## Crystals of space group R-3 and their calculated density of states near the Fermi level and formation energy

Let's start with the table. It holds the density of states near the Fermi level and formation energy of 12 crystals of space group R-3, all computed with PBEsol in GPAW.

```
crystal     DOS within 0.2 eV of the Fermi level (states/eV per atom)  formation energy (eV/atom)
Zr3CN                                                            0.73                       -1.15
Li2BiSbS6                                                        0.67                       -0.31
Li2VBiS6                                                         0.57                       -0.51
Ba2SrRuO6                                                        0.55                       -2.18
Ti3CoS6                                                          0.48                       -1.32
La2PtSnO6                                                        0.43                       -2.13
Al6Cu                                                            0.38                       -0.03
TaW6                                                             0.37                       -0.05
Ti3NiS6                                                          0.36                       -1.32
Ag6Au                                                            0.26                       -0.03
Li2TaNbSe6                                                       0.13                       -0.76
Li2TaNbS6                                                        0.06                       -0.99
```

Knowing the formation energy of a crystal here doesn't let you guess its density of states near the Fermi level. There is no clear pattern between them. The density of states near the Fermi level is highest for Zr3CN (0.73 states/eV per atom) and lowest for Li2TaNbS6 (0.06 states/eV per atom). A quick split helps here: the 3 crystals that contain tantalum come to 0.19 states/eV per atom in mean density of states near the Fermi level, the others to 0.49 states/eV per atom.